Using VASP, the volume per atom, formation energy and net spin moment per atom outside the frozen 4f shells of 9 crystals of three elements were calculated with PBE. The results are tabulated below. Values of mean atomic mass are taken from the formula and were not calculated.

```json
[
  {"crystal": "PrFe9Si4", "structure": "I4/mcm", "volume per atom (Å³)": 12.61, "mean atomic mass (u)": 54, "formation energy (eV/atom)": -0.38, "net moment per atom, without frozen 4f (μB)": 0.79},
  {"crystal": "Tb2Co12P7", "structure": "P-6", "volume per atom (Å³)": 12.02, "mean atomic mass (u)": 59, "formation energy (eV/atom)": -0.81, "net moment per atom, without frozen 4f (μB)": 0.24},
  {"crystal": "DyMn9Ge2", "structure": "I4_1/amd", "volume per atom (Å³)": 13.08, "mean atomic mass (u)": 67, "formation energy (eV/atom)": -0.03, "net moment per atom, without frozen 4f (μB)": 0.69},
  {"crystal": "Tb2CoS4", "structure": "spinel", "volume per atom (Å³)": 23.52, "mean atomic mass (u)": 72, "formation energy (eV/atom)": -1.71, "net moment per atom, without frozen 4f (μB)": 0.00},
  {"crystal": "DyCo2As2", "structure": "P3_221", "volume per atom (Å³)": 17.26, "mean atomic mass (u)": 86, "formation energy (eV/atom)": -0.60, "net moment per atom, without frozen 4f (μB)": 0.14},
  {"crystal": "NdTaFe4", "structure": "P-3m1", "volume per atom (Å³)": 15.05, "mean atomic mass (u)": 91, "formation energy (eV/atom)": 0.01, "net moment per atom, without frozen 4f (μB)": 1.12},
  {"crystal": "TbNiSn4", "structure": "Cmmm", "volume per atom (Å³)": 23.70, "mean atomic mass (u)": 115, "formation energy (eV/atom)": -0.35, "net moment per atom, without frozen 4f (μB)": 0.00},
  {"crystal": "TbEr2Fe", "structure": "Pnma", "volume per atom (Å³)": 24.86, "mean atomic mass (u)": 137, "formation energy (eV/atom)": -0.02, "net moment per atom, without frozen 4f (μB)": 0.00},
  {"crystal": "Ho11Mn4Pb9", "structure": "Cmmm", "volume per atom (Å³)": 25.64, "mean atomic mass (u)": 162, "formation energy (eV/atom)": -0.24, "net moment per atom, without frozen 4f (μB)": 0.45}
]
```

Of the listed crystals, Ho11Mn4Pb9 has the largest volume per atom, at 25.64 Å³, and Tb2Co12P7 the smallest, at 12.02 Å³. Where the mean atomic mass is higher, the volume per atom is usually larger too. Not all crystals follow this pattern. For NdTaFe4, the mean atomic mass is 91 u and thus higher than the 72 u of Tb2CoS4, while the volume per atom of NdTaFe4 (15.05 Å³) is smaller than that of Tb2CoS4 (23.52 Å³).